### Density of states near the Fermi level and change in volume per atom of point defects in crystals that contain manganese, calculated values

Here are the density of states near the Fermi level and change in volume per atom of 13 point defects in crystals that contain manganese. None of these values is taken from experiment: each comes from my own PBEsol calculation in the unnamed plane-wave code.

| crystal | crystal structure | defect | DOS within 0.4 eV of the Fermi level (states/eV per atom) | change in volume (%) |
|---|---|---|---|---|
| MnB2 | P6/mmm | Cd-doped, cell of 24 atoms | 0.345 | 6.5 |
| Ba2Mn2Bi2O | P6_3/mmc | 8.33% Ga | 0.382 | -0.1 |
| Mn3AlIr4 | Im-3m | Si-doped, cell of 32 atoms | 0.570 | -0.2 |
| MnAl2FeRh4 | P4/mmm | Zn-doped, cell of 32 atoms | 0.572 | 0.1 |
| MnNi2Sb | Heusler | Ge-doped, cell of 32 atoms | 0.586 | -1.5 |
| Mn2AlB2 | Cmmm | 10% Pb | 0.603 | 2.8 |
| MnCoP | Pnma | 12.5% B | 0.630 | -2.5 |
| MnCoTeC | Pmn2_1 | P-doped, cell of 32 atoms | 0.665 | 1.8 |
| NbMnC | Pnc2 | B-doped, cell of 24 atoms | 0.719 | 0.4 |
| MnFeNi5Pt | Immm | Co-doped, cell of 32 atoms | 0.877 | -1.7 |
| MnTe2 | Pa-3 | As-doped, cell of 24 atoms | 0.934 | 6.3 |
| Mn2CoNi9 | P4/mmm | Mo-doped, cell of 48 atoms | 1.140 | 0.5 |
| Mn2Fe2Co | I4mm | Pd-doped, cell of 25 atoms | 1.197 | 0.9 |

The change in volume per atom is largest for Cd-doped MnB2, with 6.5 %, and smallest for MnCoP with 12.5% B, with -2.5 %. Knowing the change in volume per atom of a crystal in this table tells me little about its density of states near the Fermi level. Of the crystals in the table, 3 contain nickel. Their mean change in volume per atom is -0.9 %, against 1.6 % for the remaining ones.